Table of lattice parameter a and density for crystals with the zinc-blende structure

For 13 crystals with the zinc-blende structure, we calculated the lattice parameter a and density with revPBE+D4 in the unnamed plane-wave code, and the results are collected below. Unlike the other columns, the mean atomic mass comes straight from the formula rather than from the calculations.

| crystal | mean atomic mass (u) | a (Å) | density (g/cm³) |
|---|---|---|---|
| HgSe | 139.8 | 6.168 | 7.91 |
| HgTe | 164.1 | 6.540 | 7.79 |
| HgS | 116.3 | 5.909 | 7.49 |
| GaN | 41.9 | 4.477 | 6.20 |
| CuI | 95.2 | 5.956 | 5.99 |
| CdTe | 120.0 | 6.513 | 5.77 |
| BAs | 42.9 | 4.728 | 5.39 |
| MnS | 43.5 | 4.895 | 4.93 |
| GaP | 50.3 | 5.403 | 4.24 |
| ZnS | 48.7 | 5.356 | 4.21 |
| SnS | 75.4 | 6.457 | 3.72 |
| BN | 12.4 | 3.595 | 3.55 |
| BP | 20.9 | 4.469 | 3.11 |

There is a general tendency here: where the lattice parameter a is larger, the mean atomic mass is usually higher as well. This does not hold for SnS and HgS. The lattice parameter a of SnS is larger (6.457 Å against 5.909 Å), but its mean atomic mass of 75.4 u is lower than the 116.3 u of HgS. HgTe has the largest lattice parameter a in the table, at 6.540 Å, while BN has the smallest lattice parameter a, at 3.595 Å.